# Computed minimum direct gaps for crystals that contain aluminium

Using r2SCAN+rVV10 as implemented in VASP 6.6.1, we computed the minimum direct gaps of 12 crystals that contain aluminium. The table below summarizes these values. The calculations start from structures that had already been relaxed with PBEsol. The mean atomic mass is included for reference and is obtained from the formula alone, not from the calculations.

| crystal | structure | minimum direct gap (eV) | mean atomic mass (u) |
|---|---|---|---|
| TaAl3O7 | C222_1 | 3.489 | 34 |
| MgAlGa3CdO8 | R3m | 3.140 | 36 |
| AlGa3AsP3 | Cm | 1.921 | 50 |
| GaAlN2 | R-3m | 3.509 | 31 |
| TaAlGe2O6 | Fm-3m | 2.361 | 45 |
| AlInO3 | C2/m | 3.311 | 38 |
| Al6As2PN3 | Cm | 0.589 | 32 |
| AlGa2N3 | P6_3mc | 2.950 | 35 |
| LuAlO3 | R3c | 6.146 | 50 |
| AlBPN | P3m1 | 1.658 | 21 |
| AlIn2As3 | P3m1 | 0.728 | 80 |
| Sc2AlInN4 | Cm | 1.952 | 36 |

The largest minimum direct gap in the table belongs to LuAlO3 (6.146 eV), and the smallest belongs to Al6As2PN3 (0.589 eV). The minimum direct gap does not follow the mean atomic mass in any evident way across this set. The mean minimum direct gap is 1.079 eV among the 3 crystals that contain arsenic and 3.168 eV among the rest.